Using VASP at the r2SCAN level, we computed the band gap, formation energy and volume per atom of 18 crystals that contain scandium. The table collects these results.

| crystal | structure | band gap (eV) | formation energy (eV/atom) | volume per atom (Å³) |
|---|---|---|---|---|
| Sc2BeP2S | P-6m2 | 0.73 | -1.128 | 21.336 |
| ScP | rock salt | 0.00 | -1.698 | 18.859 |
| Sc5MnAl2C2 | I4/mmm | 0.00 | -0.612 | 17.415 |
| YScGa2N4 | Cm | 1.79 | -1.065 | 11.623 |
| ScGaInN3 | I4mm | 1.30 | -0.714 | 11.338 |
| Sc2ZnSnN4 | Pm | 1.20 | -0.986 | 14.021 |
| ScTi7 | P-6m2 | 0.00 | 0.030 | 18.027 |
| YScN2 | C2/m | 0.47 | -2.062 | 13.099 |
| LuSc7Te | P-6 | 0.00 | -0.319 | 24.961 |
| Sc3Ru2 | P6_3/m | 0.00 | -0.313 | 19.798 |
| Sc5Ga3 | P6_3/mcm | 0.00 | -0.606 | 21.058 |
| ScGaIn2N4 | I-4m2 | 0.57 | -0.503 | 11.658 |
| ScAlN2 | I-42d | 3.12 | -1.691 | 12.346 |
| Y2Sc2AlInAs6 | P2/m | 0.00 | -1.093 | 22.159 |
| Sc2SnPbO6 | P4/mmm | 0.00 | -1.447 | 14.112 |
| Ca2ScSbO6 | P4/mmm | 2.16 | -2.810 | 12.776 |
| ScSiO | R-3m | 0.34 | -2.257 | 14.725 |
| YScGa2N4 | R-3m | 1.76 | -1.064 | 11.191 |

In most cases, the crystal with the larger volume per atom has the smaller band gap. A counterexample is found in Sc2BeP2S and Sc2SnPbO6: 21.336 Å³ against 14.112 Å³ in volume per atom, so Sc2BeP2S has the larger volume per atom, but 0.73 eV against 0.00 eV in band gap, so its band gap is larger. Among the crystals that contain nitrogen, 7 in number, the band gap averages 1.46 eV. The other crystals average 0.29 eV.